**Calculated shear modulus and Debye temperature of crystals that contain vanadium**

The table that follows gathers 8 crystals that contain vanadium together with their shear modulus and Debye temperature. The values are not measured but calculated, with MACE-MPA-0 as implemented in MACE 0.3.16.

```
crystal            shear modulus (GPa)  elastic Debye temperature (K)
Ti3V5Cr16 (P-43m)                67.17                         455.04
V6FeGe (Pm-3)                    81.32                         481.54
VMn2Al (Pm-3m)                   98.06                         563.53
ZrHf2VN4 (Cmmm)                 119.13                         504.70
HfNb2VN4 (Pmm2)                 133.64                         573.45
Sc4VN5 (R-3m)                   150.74                         850.29
VMo2N3 (Cmc2_1)                 155.94                         682.76
Ta2NbVC4 (P4/mmm)               203.09                         652.99
```

Of the crystals in the table, Ta2NbVC4 has the highest shear modulus, 203.09 GPa, and Ti3V5Cr16 the lowest, 67.17 GPa. By and large, Debye temperature and shear modulus move in the same direction in this table. I note an exception in Sc4VN5 and Ta2NbVC4. Although Sc4VN5 has a higher Debye temperature (850.29 K) than Ta2NbVC4 (652.99 K), its shear modulus of 150.74 GPa is lower than the 203.09 GPa found for Ta2NbVC4.

Some of these crystals exist only on paper, and calculations of this kind cannot settle whether all of them can be made.